Consider 8 crystals that contain tin. For each of them, minimum direct gap and mean nearest-neighbour distance were calculated with r2SCAN+D3(BJ), using VASP, and the results are collected in the table.

```
crystal,minimum direct gap (eV),mean nearest-neighbour distance (Å)
Si4SnC5 (P3m1),2.576,1.892
PtSnS4 (P3m1),1.735,2.474
ZnSn5O6 (Pmm2),1.612,2.136
Sn2SeS3 (P2_1/m),1.274,2.580
GeSnS4 (P3m1),1.233,2.490
SnPbI6 (R3),1.041,2.931
SnPbAs2 (R3m),0.675,2.647
HfSn3Se8 (P-3m1),0.573,2.691
```

Next, set minimum direct gap against mean nearest-neighbour distance. On the whole, the crystals with a larger minimum direct gap are those with a smaller mean nearest-neighbour distance. PtSnS4 runs against this trend. Its minimum direct gap is larger than that of ZnSn5O6 (1.735 eV against 1.612 eV), yet its mean nearest-neighbour distance is larger (2.474 Å against 2.136 Å).